## Calculated formation energies of crystals that contain indium

This table collects calculated formation energies for 7 crystals that contain indium, obtained with PBEsol as implemented in VASP. The mean atomic mass is not a result of the calculations but follows directly from the formula.

| crystal | structure | formation energy (eV/atom) | mean atomic mass (u) |
|---|---|---|---|
| Lu3Ga4InO12 | R3 | -2.4835 | 55.53 |
| In2Cd3O6 | R3m | -1.2817 | 60.26 |
| Ga4In2As5P | Cm | -0.2657 | 76.18 |
| AlInP2 | R-3m | -0.1797 | 50.94 |
| InNi2Cu | Amm2 | -0.0928 | 73.94 |
| InCuAg | Cm | 0.0132 | 95.41 |
| In4SbN3 | Pmm2 | 0.1440 | 77.88 |

There is a tendency for the formation energy to be higher where the mean atomic mass is higher. Compared with AlInP2, In2Cd3O6 has the higher mean atomic mass (60.26 u against 50.94 u), but its formation energy, -1.2817 eV/atom, is lower than the -0.1797 eV/atom of AlInP2. The formation energy ranges from -2.4835 eV/atom for Lu3Ga4InO12 to 0.1440 eV/atom for In4SbN3.